Table of selenium vacancies with outward shift of the neighbours and maximum gap near the Fermi level

The table lists outward shift of the neighbours and maximum gap near the Fermi level for 18 selenium vacancies. I calculated all values with PBE+D3(BJ) in the unnamed plane-wave code.

| crystal | crystal structure | defect | mean outward shift of neighbours (Å) | max. gap near the Fermi level (eV) |
|---|---|---|---|---|
| Al6Se5S | Cm | Se vacancy (site 1 of 5), cell of 35 atoms | −0.303 | 0.9 |
| InSe | P6_3/mmc | Se vacancy, −4.5% biaxial strain in the (0001) plane, cell of 31 atoms | −0.270 | 0.6 |
| Ga3InSe4 | P3m1 | Se vacancy (site 4 of 4), cell of 31 atoms | −0.266 | 0.5 |
| In8Se5S3 | Pm | Se vacancy (site 1 of 5), cell of 31 atoms | −0.258 | 0.5 |
| Ga4TeSe3 | P3m1 | Se vacancy (site 3 of 3), cell of 31 atoms | −0.192 | 0.2 |
| GaInSeS | P3m1 | Se vacancy (next to 3 Ga), cell of 31 atoms | −0.169 | 0.2 |
| Ga2In2Se3S | P3m1 | Se vacancy (site 2 of 3), +1% biaxial strain in the (0001) plane, cell of 31 atoms | −0.138 | 0.3 |
| Bi4Te3Se3 | Pm | Se vacancy (site 6 of 6), cell of 39 atoms | −0.097 | 0.3 |
| Bi2Se3 | Pnma | Se vacancy (site 2 of 3), cell of 39 atoms | −0.096 | 0.4 |
| WMoSe4 | P-6m2 | Se vacancy (next to 3 W), cell of 23 atoms | −0.078 | 0.6 |
| WSeS | Pm | Se vacancy (site 3 of 4), cell of 23 atoms | −0.073 | 0.6 |
| WMoSeS3 | P3m1 | Se vacancy, cell of 23 atoms | −0.063 | 0.5 |
| WMoSe2S2 | P3m1 | Se vacancy (site 2 of 4), cell of 35 atoms | −0.060 | 0.3 |
| SiSe2 | Ibam | Se vacancy, cell of 47 atoms | −0.047 | 1.5 |
| Mo4Se5S3 | Cm | Se vacancy (site 2 of 5), cell of 23 atoms | −0.047 | 0.3 |
| MoSe2 | P6_3/mmc | Se vacancy, cell of 23 atoms | −0.046 | 0.2 |
| W3MoSe8 | P-6m2 | Se vacancy (site 4 of 4), cell of 35 atoms | −0.018 | 0.3 |
| ZrSe2 | CdI2 type | Se vacancy, cell of 23 atoms | 0.334 | 0.7 |

The Se vacancy in ZrSe2 has the largest outward shift of the neighbours in the table, 0.334 Å. The Se vacancy in Al6Se5S has the smallest, −0.303 Å. The maximum gap near the Fermi level does not track the outward shift of the neighbours here, as far as I can see. 5 crystals contain indium. Their outward shift of the neighbours averages −0.220 Å, against −0.060 Å for the remaining ones.